For 9 point defects in crystals that contain aluminium, the change in volume per atom and density of states near the Fermi level shown below come from calculations with r2SCAN, run in GPAW.

\begin{tabular}{lrrrr}
\hline
crystal & crystal structure & defect & change in volume (\%) & DOS within 0.4 eV of the Fermi level (states/eV per atom) \\
\hline
HfAl2 & cubic Laves & 25\% Au & 0.905 & 0.58 \\
V2AlC & P6\_3/mmc & 12.5\% Zn & -0.079 & 0.54 \\
AlNi & CsCl type & 25\% Zn & -0.216 & 0.49 \\
Ti5Al10Ru & P4mm & 20\% Hf & 2.187 & 0.47 \\
Al7Pt3WMo & P312 & 16.7\% Ga & 0.304 & 0.44 \\
Ta3Al5 & P4/mmm & 10\% Si & -0.862 & 0.42 \\
Al & fcc & Hg-doped, cell of 27 atoms & 1.761 & 0.36 \\
Al6CuPt2 & P-3m1 & 16.7\% Ge & 0.057 & 0.31 \\
Al3Ir & P6\_3/mmc & 16.7\% Ga & 0.310 & 0.21 \\
\hline
\end{tabular}

HfAl2 with 25% Au tops the list for density of states near the Fermi level with 0.58 states/eV per atom, while Al3Ir with 16.7% Ga comes last with 0.21 states/eV per atom. As for density of states near the Fermi level and change in volume per atom, the table gives no sign that one tracks the other.